# Point defects in crystals that contain gallium and their outward shift of the neighbours and maximum shift of a host atom

We calculate the outward shift of the neighbours and maximum shift of a host atom of 9 point defects in crystals that contain gallium with PET-OMat-S+D3(BJ) in UPET 0.3.1, and the following table reports the results.

| crystal | crystal structure | defect | mean outward shift of neighbours (Å) | max. shift of a host atom (Å) |
|---|---|---|---|---|
| CrGaO3 | R32 | Ga-on-Cr antisite, cell of 40 atoms | 0.0 | 0.03 |
| GaP | zinc blende | P-on-Ga antisite, cell of 32 atoms | -0.1 | 0.07 |
| GaInAs2 | P3m1 | As-on-In antisite (site 2 of 2), cell of 32 atoms | 0.0 | 0.08 |
| MgGa2GeN4 | I-4 | Mg-on-Ge antisite, cell of 32 atoms | 0.2 | 0.15 |
| GaInO3 | R-3 | In-on-Ga antisite, cell of 40 atoms | 0.1 | 0.15 |
| Ga2TeSe | P-6m2 | Se vacancy, cell of 31 atoms | -0.2 | 0.46 |
| Al3GaSb2As2 | Pm | Sb vacancy (site 1 of 2), cell of 31 atoms | -0.3 | 0.61 |
| Al5Ga3Sb4As4 | P3m1 | Ga vacancy (site 3 of 3), cell of 47 atoms | -0.3 | 0.75 |
| GaSe | P6_3mc | Ga vacancy (site 3 of 4), cell of 47 atoms | -0.6 | 1.23 |

The Mg-on-Ge antisite in MgGa2GeN4 shows the largest outward shift of the neighbours in the table (0.2 Å), while the Ga vacancy in GaSe shows the smallest (-0.6 Å). As a rule, though not without exception, the crystals with the larger maximum shift of a host atom show the smaller outward shift of the neighbours. The Mg-on-Ge antisite in MgGa2GeN4 and the Ga-on-Cr antisite in CrGaO3 depart from the trend. With a maximum shift of a host atom of 0.15 Å, the Mg-on-Ge antisite in MgGa2GeN4 exceeds the Ga-on-Cr antisite in CrGaO3 (0.03 Å), yet the outward shift of the neighbours of the Mg-on-Ge antisite in MgGa2GeN4, 0.2 Å, is larger than that of the Ga-on-Cr antisite in CrGaO3, 0.0 Å. A comparison of the In-on-Ga antisite in GaInO3 with the P-on-Ga antisite in GaP gives one more exception. The maximum shift of a host atom is larger for the In-on-Ga antisite in GaInO3 (0.15 Å) than for the P-on-Ga antisite in GaP (0.07 Å), but the outward shift of the neighbours is larger for the In-on-Ga antisite in GaInO3 (0.1 Å) than for the P-on-Ga antisite in GaP (-0.1 Å).